### Films that contain copper: surface energy and mean nearest-neighbour distance

The table lists the surface energy and mean nearest-neighbour distance of 11 films that contain copper, which we calculate with PBEsol in the unnamed plane-wave code.

```
crystal         crystal structure    film  surface energy (J/m²)  mean nearest-neighbour distance (Å)
TlCu2Te2(100)              I4/mmm   5.9 Å                  0.381                                 2.67
Cu2GeSe2S(010)               Imm2  11.5 Å                  0.310                                 2.27
ZnCu(11-20)                  R-3m   6.6 Å                  1.553                                 2.50
CuAuSn(100)                I4/mmm   8.2 Å                  0.973                                 2.62
MgAl2Cu(001)                 Cmcm  10.6 Å                  1.587                                 2.52
Al3Cu2(11-20)               P-3m1   6.1 Å                  1.156                                 2.48
Al3Cu(010)                   C2/m   7.0 Å                  1.161                                 2.61
AlNiCu(110)                  I4mm   6.2 Å                  1.644                                 2.42
Cu2O(111)                   Pn-3m   7.3 Å                  0.940                                 1.83
SrCu2O3(100)                 Cmmm   3.9 Å                  0.986                                 1.93
TaAlCu2(110)               P4/mmm   8.1 Å                  2.006                                 2.52
```

At 2.006 J/m², the surface energy of TaAlCu2(110) exceeds that of every other crystal here, and at 0.310 J/m², the surface energy of Cu2GeSe2S(010) falls below all the rest. Sorting by the surface energy leaves the mean nearest-neighbour distance without any clear pattern.